The table below lists the bulk modulus, volume per atom, Poisson's ratio and effective electron mass of 6 crystals of space group C2/m, all calculated with LDA in VASP.

```json
[
  {"crystal": "MgSiO3", "bulk modulus (GPa)": 152.43, "volume per atom (Å³)": 9.7, "Poisson's ratio": 0.249, "electron mass (mₑ)": 0.44},
  {"crystal": "MgP2O6", "bulk modulus (GPa)": 58.51, "volume per atom (Å³)": 10.8, "Poisson's ratio": 0.155, "electron mass (mₑ)": 0.48},
  {"crystal": "ScInN2", "bulk modulus (GPa)": 208.89, "volume per atom (Å³)": 11.6, "Poisson's ratio": 0.257, "electron mass (mₑ)": 0.45},
  {"crystal": "ScInCu2O4", "bulk modulus (GPa)": 152.18, "volume per atom (Å³)": 12.8, "Poisson's ratio": 0.379, "electron mass (mₑ)": 0.50},
  {"crystal": "CsK2Cl3", "bulk modulus (GPa)": 26.40, "volume per atom (Å³)": 27.1, "Poisson's ratio": 0.274, "electron mass (mₑ)": 0.40},
  {"crystal": "Cs5KCl6", "bulk modulus (GPa)": 25.21, "volume per atom (Å³)": 30.4, "Poisson's ratio": 0.264, "electron mass (mₑ)": 0.48}
]
```

Where the Poisson's ratio is higher, the volume per atom is mostly larger too. The tendency has exceptions, among them ScInCu2O4 and Cs5KCl6. Although the Poisson's ratio of ScInCu2O4 is higher, at 0.379 against 0.264, its volume per atom is smaller: 12.8 Å³ against 30.4 Å³. ScInCu2O4 tops the list for Poisson's ratio with 0.379, while MgP2O6 comes last with 0.155.